Band gap and formation energy of crystals of space group C222 that contain oxygen

We consider 14 crystals of space group C222 that contain oxygen. Their band gap and formation energy were calculated at the r2SCAN level with GPAW and are listed in the table. The column for the mean atomic mass is derived from the formula rather than from the calculations.

| crystal | band gap (eV) | formation energy (eV/atom) | mean atomic mass (u) |
|---|---|---|---|
| HfNb3O8 | 0.0 | -2.9034 | 48.77 |
| Zr3HfO8 | 4.6 | -3.7324 | 48.35 |
| Ti2NbWO8 | 0.0 | -2.7584 | 41.71 |
| Ti2TaNbO8 | 0.0 | -3.0580 | 41.47 |
| Sc2TaNbO8 | 2.8 | -3.3957 | 40.98 |
| HfTi2VO8 | 0.5 | -3.1869 | 37.76 |
| HfTi3O8 | 2.7 | -3.4012 | 37.51 |
| Ti2NbMoO8 | 0.0 | -2.8278 | 34.38 |
| ScNb2VO8 | 0.0 | -3.0358 | 34.14 |
| TiGe2O6 | 4.7 | -2.1651 | 32.12 |
| Ti2GeO6 | 4.2 | -2.6716 | 29.37 |
| TiSi2O6 | 4.7 | -2.9934 | 22.23 |
| GeC2O6 | 5.1 | -0.9568 | 21.41 |
| Si2CO6 | 6.7 | -2.1713 | 18.24 |

Taking only the 6 crystals that contain niobium, the mean band gap comes to 0.5 eV. Over all other entries it is 4.2 eV. Crystals with a larger band gap tend to have a lower mean atomic mass, although the trend is not strict. Zr3HfO8 runs against this trend. Its band gap is larger than that of ScNb2VO8 (4.6 eV against 0.0 eV), yet its mean atomic mass is higher (48.35 u against 34.14 u).